### Lithium interstitials: calculated defect formation energy, maximum atomic spin moment, maximum shift of a host atom and maximum gap near the Fermi level

The table below gives the defect formation energy, maximum atomic spin moment, maximum shift of a host atom and maximum gap near the Fermi level for 7 lithium interstitials, all of them calculated with PBE in VASP.

```json
[
  {"crystal": "KNaBr2F8", "crystal structure": "I422", "defect": "Li interstitial, cell of 25 atoms", "defect formation energy (eV)": -2.51, "max. spin moment of an atom (μB)": 0.436, "max. shift of a host atom (Å)": 1.2, "max. gap near the Fermi level (eV)": 1.17},
  {"crystal": "ZrTi3O8", "crystal structure": "P1", "defect": "Li interstitial, cell of 25 atoms", "defect formation energy (eV)": -0.27, "max. spin moment of an atom (μB)": 0.273, "max. shift of a host atom (Å)": 0.2, "max. gap near the Fermi level (eV)": 2.51},
  {"crystal": "ZrHf2TiO8", "crystal structure": "Cmm2", "defect": "Li interstitial, cell of 25 atoms", "defect formation energy (eV)": -0.72, "max. spin moment of an atom (μB)": 0.416, "max. shift of a host atom (Å)": 0.2, "max. gap near the Fermi level (eV)": 2.78},
  {"crystal": "Zr3TiO8", "crystal structure": "I-42m", "defect": "Li interstitial, cell of 25 atoms", "defect formation energy (eV)": 0.75, "max. spin moment of an atom (μB)": 0.395, "max. shift of a host atom (Å)": 0.2, "max. gap near the Fermi level (eV)": 3.22},
  {"crystal": "Zr3HfO8", "crystal structure": "Amm2", "defect": "Li interstitial, cell of 25 atoms", "defect formation energy (eV)": 1.70, "max. spin moment of an atom (μB)": 0.136, "max. shift of a host atom (Å)": 0.3, "max. gap near the Fermi level (eV)": 3.62},
  {"crystal": "MgHfTa2O8", "crystal structure": "P2", "defect": "Li interstitial, cell of 25 atoms", "defect formation energy (eV)": 0.44, "max. spin moment of an atom (μB)": 0.189, "max. shift of a host atom (Å)": 0.2, "max. gap near the Fermi level (eV)": 3.77},
  {"crystal": "YTaO4", "crystal structure": "P2/c", "defect": "Li interstitial, cell of 25 atoms", "defect formation energy (eV)": 0.97, "max. spin moment of an atom (μB)": 0.305, "max. shift of a host atom (Å)": 0.2, "max. gap near the Fermi level (eV)": 4.16}
]
```

At 1.70 eV, the defect formation energy of the Li interstitial in Zr3HfO8 is the highest in the table. The lowest defect formation energy, -2.51 eV, belongs to the Li interstitial in KNaBr2F8. Crystals with a higher defect formation energy tend to have a larger maximum gap near the Fermi level as well, although the trend is not strict. I find a departure from this tendency in the Li interstitial in ZrTi3O8 and the Li interstitial in ZrHf2TiO8. The defect formation energy is -0.27 eV for the Li interstitial in ZrTi3O8 and -0.72 eV for the Li interstitial in ZrHf2TiO8, so it is higher for the Li interstitial in ZrTi3O8, yet the maximum gap near the Fermi level of the Li interstitial in ZrTi3O8, 2.51 eV, is smaller than the 2.78 eV of the Li interstitial in ZrHf2TiO8. Defect energies are for neutral defects, with atoms taken from or returned to the pure elements.